Calculated change in volume per atom, distance to the site's neighbours and maximum gap near the Fermi level of point defects in crystals that contain arsenic

The table lists change in volume per atom, distance to the site's neighbours and maximum gap near the Fermi level for 17 point defects in crystals that contain arsenic, calculated with r2SCAN in VASP.

```
crystal,crystal structure,defect,change in volume (%),mean distance to neighbours (Å),max. gap near the Fermi level (eV)
AlGa2Sb2As,Imm2,"Si-doped, cell of 30 atoms",-1.88,2.403,0.65
AlGa3InAs5,Imm2,10% Si,-0.37,2.406,0.92
Ga3AgAs2Se2,P-4m2,"Al-doped, cell of 32 atoms",-0.02,2.434,0.50
Al5GaAs3P3,P3m1,8.33% S,-0.81,2.443,1.17
Al2Ga3As4P,R3m,6.25% S,-0.19,2.463,0.99
Ga2InAs3,Pmm2,"Al-doped, cell of 24 atoms",0.12,2.468,0.55
GaAlAs2,Cm,"Se-doped, cell of 32 atoms",0.88,2.555,1.47
ZnBeSi2As4,I-4,"In-doped, cell of 32 atoms",1.47,2.581,1.45
AlGa4As4P,R3m,"Sb-doped, cell of 30 atoms",1.67,2.583,0.96
Al2AsP,Cm,"Cd-doped, cell of 36 atoms",1.08,2.584,1.52
In2AsP,R3m,"Sn-doped, cell of 28 atoms",1.32,2.618,0.33
Al5As3P2,I-4m2,"Sn-doped, cell of 30 atoms",1.49,2.635,1.78
AlGa2AsP2,P3m1,"Te-doped, cell of 24 atoms",3.74,2.670,1.41
AlAs,zinc blende,25% Sn,7.51,2.677,0.76
Al3GaAs2P2,Pm,"Pb-doped, cell of 32 atoms",2.68,2.711,0.74
Al3GaSb3As,R3m,"Hg-doped, cell of 32 atoms",0.93,2.744,0.57
Al2In2AsP3,Pm,"Te-doped, cell of 32 atoms",1.70,2.764,1.25
```

The change in volume per atom is mostly larger where the distance to the site's neighbours is larger. Hg-doped Al3GaSb3As and Sb-doped AlGa4As4P break the pattern. The distance to the site's neighbours of Hg-doped Al3GaSb3As is larger (2.744 Å against 2.583 Å), but its change in volume per atom is smaller (0.93 % against 1.67 %). Te-doped Al2In2AsP3 and AlAs with 25% Sn are another exception. Te-doped Al2In2AsP3 has the larger distance to the site's neighbours (2.764 Å against 2.677 Å), yet its change in volume per atom is smaller than that of AlAs with 25% Sn (1.70 % against 7.51 %).